# Formation energy, volume per atom and net spin moment per atom of crystals of three elements

I ran PBE+U calculations in VASP for 16 crystals of three elements and collected their formation energy, volume per atom and net spin moment per atom in the table below. Unlike the calculated columns, the mean atomic mass needs nothing beyond the formula.

```
crystal,structure,mean atomic mass (u),formation energy (eV/atom),volume per atom (Å³),net moment per atom (μB)
FeAgF3,Pnma,44.14,-2.03,13.64,0.00
V2Al4O9,Pbam,23.59,-2.95,11.70,0.00
EuBe4Co4,P4_2/nmc,47.08,0.00,11.69,0.58
GdNi4Si2,P4_2/mnm,64.03,-0.63,13.64,1.05
Sr2Co3O5,C2/m,43.20,-1.94,13.97,0.00
CaVF5,C2/c,26.57,-3.69,15.17,0.00
Mn2Cu5O6,P-31m,40.28,-1.20,11.13,0.54
Gd3CoAu5,R-3,168.39,-0.60,21.55,2.27
EuMnS2,Pnma,67.75,-1.59,22.92,0.00
ZnCo5O8,F-43m,34.86,-1.46,9.64,0.21
EuGdP6,C2/m,61.88,-0.66,20.60,1.76
Cr2SiO5,Cmc2_1,26.51,-2.52,12.35,0.75
Gd3Co6Ge2,Im-3m,88.24,-0.32,15.89,1.60
V5Ag7O12,C2,50.07,-1.34,12.32,0.33
MgCr3O7,R-3,26.57,-2.16,11.54,0.55
MnPbF5,C2/c,51.02,-2.77,17.21,0.00
```

The volume per atom ranges from 9.64 Å³ for ZnCo5O8 to 22.92 Å³ for EuMnS2. Sorting the table by volume per atom puts most crystals in a similar order by mean atomic mass, so a larger volume per atom usually means a higher mean atomic mass. I find that CaVF5 and EuBe4Co4 break the tendency. CaVF5 has the larger volume per atom (15.17 Å³ to 11.69 Å³), while its mean atomic mass, 26.57 u, is lower than that of EuBe4Co4, 47.08 u. Taking only the 7 crystals that contain oxygen, I get a mean volume per atom of 11.81 Å³, compared with 16.92 Å³ for all other entries.